A computational survey of volume per atom, elastic constant C11 and Young's modulus in crystals that contain mercury

Using SIESTA 5.4.2 at the PBE level, we have calculated the volume per atom, elastic constant C11 and Young's modulus of 9 crystals that contain mercury. The results are collected in the table below.

```
crystal,structure,volume per atom (Å³),C11 (GPa),Young's modulus (GPa)
HgCdTe2,R3m,36.63,56.9,30.43
Ga2HgTe4,I-4,33.86,37.7,39.35
Ga2HgSe4,I-4,27.43,47.9,43.25
CdHgS2,R3m,26.86,80.2,44.42
Ga2HgS4,I-4,23.85,54.7,53.47
HgAl2Se4,spinel,23.77,77.5,59.19
CdHgS2,P4/mmm,21.37,111.6,77.80
MgHgS2,P4/mmm,20.39,119.2,85.77
ZrCu2Hg,Heusler,16.16,178.9,158.62
```

The highest Young's modulus in the table belongs to ZrCu2Hg (158.62 GPa), and the lowest to HgCdTe2 (30.43 GPa). Without exception, the order by volume per atom is the reverse of the order by Young's modulus. The Young's modulus declines consistently through Ga2HgS4 53.47 GPa, Ga2HgSe4 43.25 GPa, Ga2HgTe4 39.35 GPa, a sequence in which only one element changes, down a single group.